# Calculated band gaps of crystals of space group Cmc2_1 that contain sulfur

The table below lists the band gaps of 10 crystals of space group Cmc2_1 that contain sulfur, calculated with PBE in VASP. The mean atomic mass listed in the table is not a result of the calculations but follows directly from the chemical formula.

| crystal | mean atomic mass (u) | band gap (eV) |
|---|---|---|
| Mg2ZnS3 | 35 | 3.0 |
| Mg2CdS3 | 43 | 2.6 |
| Be3Te2S | 52 | 2.5 |
| BeCd2S3 | 55 | 2.0 |
| MgCd2S3 | 58 | 1.8 |
| Zn3Se2S | 64 | 1.5 |
| ZnCd2SeS2 | 72 | 1.1 |
| Cd3SeS2 | 80 | 0.9 |
| Ge2Bi2S | 119 | 0.0 |
| Zr3S2 | 68 | 0.0 |

The 3 crystals that contain magnesium have a mean band gap of 2.5 eV, compared with 1.1 eV for the remaining ones. There is a general tendency for the mean atomic mass to be lower in crystals with a larger band gap. Not every pair follows the trend, however. Cd3SeS2 has a larger band gap than Zr3S2, with 0.9 eV compared with 0.0 eV, but its mean atomic mass of 80 u is higher than the 68 u of Zr3S2.